The table below lists the calculated Grüneisen parameter, longitudinal speed of sound and elastic constant C12 of 14 crystals with the half-Heusler structure, obtained with PBEsol in VASP. Only the mean atomic mass is not computed here. It is fixed by the formula of each crystal.

| crystal | Grüneisen parameter at 300 K | longitudinal speed of sound (km/s) | C12 (GPa) | mean atomic mass (u) |
|---|---|---|---|---|
| MgPdBi | 1.72 | 3.7 | 62 | 113.2 |
| MgNiAs | 1.91 | 5.3 | 74 | 52.6 |
| LiInSn | 1.29 | 3.6 | 28 | 80.2 |
| ScCuSn | 1.55 | 5.2 | 58 | 75.7 |
| ZrCoBi | 1.68 | 4.7 | 70 | 119.7 |
| TiCoSb | 1.57 | 5.9 | 92 | 76.2 |
| TiIrSb | 1.65 | 5.0 | 133 | 120.6 |
| TiRhSb | 1.62 | 5.4 | 121 | 90.8 |
| YZnPb | 2.03 | 3.1 | 40 | 120.5 |
| ZrRuSb | 1.72 | 5.1 | 111 | 104.7 |
| LiMgSb | 1.16 | 4.6 | 24 | 51.0 |
| LuAuSn | 1.74 | 3.7 | 71 | 163.5 |
| LiAlSn | 1.19 | 4.8 | 31 | 50.9 |
| LiMgN | 1.39 | 9.4 | 21 | 15.1 |

The largest Grüneisen parameter in the table belongs to YZnPb (2.03), and the smallest to LiMgSb (1.16). The Grüneisen parameter and the mean atomic mass tend to rise together, with a larger Grüneisen parameter generally accompanied by a higher mean atomic mass. MgNiAs does not fit this tendency: its Grüneisen parameter is larger than that of TiIrSb (1.91 against 1.65), yet its mean atomic mass is lower (52.6 u against 120.6 u). For the series TiCoSb 1.57, TiRhSb 1.62, TiIrSb 1.65, where only one element changes down a group, the Grüneisen parameter goes up at every step. The mean Grüneisen parameter is 1.26 among the 4 crystals that contain lithium and 1.72 among the rest.